**Calculated electronic permittivity and band gap of crystals with the zinc-blende structure**

Calculations with HLE16 in VASP gave the electronic permittivity and band gap of the 7 crystals with the zinc-blende structure shown below. The geometries come from an earlier relaxation with r2SCAN. The mean atomic mass follows directly from each formula and is not a calculated quantity.

```
crystal  mean atomic mass (u)  electronic relative permittivity  band gap (eV)
BeO                        13                              2.81            8.6
BeS                        21                              4.49            4.6
ZnTe                       96                              6.37            2.1
GaP                        50                              8.28            2.3
BeSe                       44                              5.07            4.1
ZnSe                       72                              5.12            2.6
BeTe                       68                              6.27            3.2
```

The largest band gap in the table belongs to BeO (8.6 eV), the smallest to ZnTe (2.1 eV). Where the electronic permittivity is higher, the band gap is mostly smaller. Compare GaP and ZnTe. The electronic permittivity is higher for GaP (8.28) than for ZnTe (6.37), while the band gap is larger for GaP (2.3 eV) than for ZnTe (2.1 eV). Dividing the table by whether the crystals contain beryllium gives 4 crystals with a mean band gap of 5.1 eV and a remainder with a mean of 2.3 eV. Down the group, the band gap falls at every step: BeO 8.6 eV, BeS 4.6 eV, BeSe 4.1 eV, BeTe 3.2 eV.